The table lists the band gap, mean nearest-neighbour distance and density of 17 crystals that contain caesium, calculated with PBE+D3(BJ) in VASP 6.6.1. The column for mean atomic mass is derived from the formula, not from the calculations.

```json
[
  {"crystal": "CsAu (CsCl type)", "mean atomic mass (u)": 164.9, "band gap (eV)": 0.936, "mean nearest-neighbour distance (Å)": 3.678, "density (g/cm³)": 7.15},
  {"crystal": "CsTlI3 (cubic perovskite)", "mean atomic mass (u)": 143.6, "band gap (eV)": 0.000, "mean nearest-neighbour distance (Å)": 3.343, "density (g/cm³)": 5.06},
  {"crystal": "CsI (rock salt)", "mean atomic mass (u)": 129.9, "band gap (eV)": 3.978, "mean nearest-neighbour distance (Å)": 3.854, "density (g/cm³)": 3.77},
  {"crystal": "Cs2SiTe4 (P-1)", "mean atomic mass (u)": 114.9, "band gap (eV)": 1.217, "mean nearest-neighbour distance (Å)": 2.878, "density (g/cm³)": 4.46},
  {"crystal": "CsHgBr3 (cubic perovskite)", "mean atomic mass (u)": 114.6, "band gap (eV)": 0.000, "mean nearest-neighbour distance (Å)": 3.035, "density (g/cm³)": 5.40},
  {"crystal": "CsCdBr3 (cubic perovskite)", "mean atomic mass (u)": 97.0, "band gap (eV)": 0.784, "mean nearest-neighbour distance (Å)": 3.001, "density (g/cm³)": 4.73},
  {"crystal": "CsCdBr3 (P6_3/mmc)", "mean atomic mass (u)": 97.0, "band gap (eV)": 2.871, "mean nearest-neighbour distance (Å)": 3.009, "density (g/cm³)": 4.65},
  {"crystal": "CsPbCl3 (cubic perovskite)", "mean atomic mass (u)": 89.3, "band gap (eV)": 2.052, "mean nearest-neighbour distance (Å)": 3.063, "density (g/cm³)": 4.09},
  {"crystal": "CsTlCl3 (cubic perovskite)", "mean atomic mass (u)": 88.7, "band gap (eV)": 0.000, "mean nearest-neighbour distance (Å)": 2.989, "density (g/cm³)": 4.38},
  {"crystal": "Cs2SiSe4 (C2/m)", "mean atomic mass (u)": 87.1, "band gap (eV)": 1.912, "mean nearest-neighbour distance (Å)": 2.664, "density (g/cm³)": 4.11},
  {"crystal": "CsCaBr3 (cubic perovskite)", "mean atomic mass (u)": 82.5, "band gap (eV)": 4.521, "mean nearest-neighbour distance (Å)": 3.076, "density (g/cm³)": 3.74},
  {"crystal": "CsF (CsCl type)", "mean atomic mass (u)": 76.0, "band gap (eV)": 6.090, "mean nearest-neighbour distance (Å)": 3.168, "density (g/cm³)": 5.15},
  {"crystal": "Cs2Zn3SeN2 (P6/mmm)", "mean atomic mass (u)": 71.1, "band gap (eV)": 0.444, "mean nearest-neighbour distance (Å)": 2.444, "density (g/cm³)": 4.03},
  {"crystal": "Cs2Na2Br2O (I4/mmm)", "mean atomic mass (u)": 69.7, "band gap (eV)": 0.967, "mean nearest-neighbour distance (Å)": 2.560, "density (g/cm³)": 3.20},
  {"crystal": "CsRbInAgCl6 (F-43m)", "mean atomic mass (u)": 65.4, "band gap (eV)": 0.941, "mean nearest-neighbour distance (Å)": 2.787, "density (g/cm³)": 3.80},
  {"crystal": "CsNaS (P4/nmm)", "mean atomic mass (u)": 62.7, "band gap (eV)": 2.651, "mean nearest-neighbour distance (Å)": 3.064, "density (g/cm³)": 3.54},
  {"crystal": "CsBrF6 (R-3)", "mean atomic mass (u)": 40.9, "band gap (eV)": 3.968, "mean nearest-neighbour distance (Å)": 2.057, "density (g/cm³)": 3.65}
]
```

A higher mean atomic mass generally goes with a higher density, although not in every case. The tendency does not hold for CsI and CsF. Although CsI has a higher mean atomic mass, 129.9 u compared with 76.0 u, its density of 3.77 g/cm³ is lower than the 5.15 g/cm³ of CsF. The lower density of CsI relative to CsF arises despite its heavier atoms. It follows from the larger space each atom occupies. The volume per atom is 57.245 Å³ for CsI, compared with 24.468 Å³ for CsF. As density equals mean atomic mass over volume per atom, this explains the result. As is usual for PBE+D3(BJ), the calculated band gaps tend to be smaller than measured ones.